**A table of change in volume per atom and substitution energy for cadmium-doped crystals**

We begin with a table of 8 cadmium-doped crystals. It shows the change in volume per atom and substitution energy of each crystal, calculated in UPET with PET-OMat-S.

```
crystal       crystal structure                                                                 defect  change in volume (%)  substitution energy (eV)
Al2In3Sb3As2                R3m                                             Cd-doped, cell of 30 atoms                  0.80                     0.147
Mg2ZnCu3                   R-3m                                             Cd-doped, cell of 24 atoms                  2.36                     0.636
ScAlN2                       Cm  Cd-doped, +1.5% biaxial strain in the (10-10) plane, cell of 36 atoms                  1.65                     3.958
LuAl7Au3                   R-3c                                             Cd-doped, cell of 44 atoms                  0.88                     2.138
MgSe                zinc blende                                             Cd-doped, cell of 54 atoms                  0.36                     1.258
SrAl2Si2                  P-3m1                                             Cd-doped, cell of 30 atoms                  1.22                     0.610
YAl3N4                     C2/m                                             Cd-doped, cell of 32 atoms                  2.55                     4.332
Li3Mg3Ag2                  Amm2                                             Cd-doped, cell of 32 atoms                  0.34                    -0.188
```

In most cases, a crystal whose substitution energy is higher also has a change in volume per atom that is larger. Not every crystal fits this picture. For Cd-doped LuAl7Au3 the substitution energy is 2.138 eV, which is higher than the 0.636 eV of Cd-doped Mg2ZnCu3, but for Cd-doped Mg2ZnCu3 the change in volume per atom is 2.36 %, and that of Cd-doped LuAl7Au3, 0.88 %, is smaller. One more exception can be observed. Here Cd-doped MgSe shows a higher substitution energy than Cd-doped SrAl2Si2, with 1.258 eV against 0.610 eV, while the change in volume per atom of Cd-doped MgSe (0.36 %) is smaller than that of Cd-doped SrAl2Si2 (1.22 %). The change in volume per atom ranges from 0.34 % for Cd-doped Li3Mg3Ag2 to 2.55 % for Cd-doped YAl3N4.

Each defect is neutral, and its energy is taken relative to the pure elements, with which atoms are exchanged.